# Worked example: elastic constant C33, volume per atom, elastic constant C11 and minimum direct gap of crystals that contain oxygen

For this exercise we calculated the elastic constant C33, volume per atom, elastic constant C11 and minimum direct gap of 8 crystals that contain oxygen with vdW-DF-cx, using SIESTA, and collected the results in the table.

```
crystal          C33 (GPa)  volume per atom (Å³)  C11 (GPa)  minimum direct gap (eV)
GeSnO2 (P4mm)           39                15.994      99.17                    1.741
LiBiSO (P4/nmm)         86                16.663     144.67                    1.450
TiO2 (rutile)          489                10.448     259.20                    1.833
Li2TaSbO6 (R3)         264                10.709     243.02                    2.966
LiNbO3 (R3c)           229                10.696     199.35                    3.383
ZrO2 (P4_2/nmc)        349                11.219     372.12                    4.011
Cu3AgO2 (R-3m)         121                14.067     112.63                    0.701
GePbO2 (P4mm)           46                16.298      89.74                    1.552
```

In most cases, the crystal with the higher elastic constant C33 also has the higher elastic constant C11. Compare TiO2 with ZrO2. Although TiO2 has the higher elastic constant C33 of the two (489 GPa against 349 GPa), its elastic constant C11 of 259.20 GPa is lower than the 372.12 GPa of ZrO2. The elastic constant C33 ranges from 39 GPa for GeSnO2 to 489 GPa for TiO2.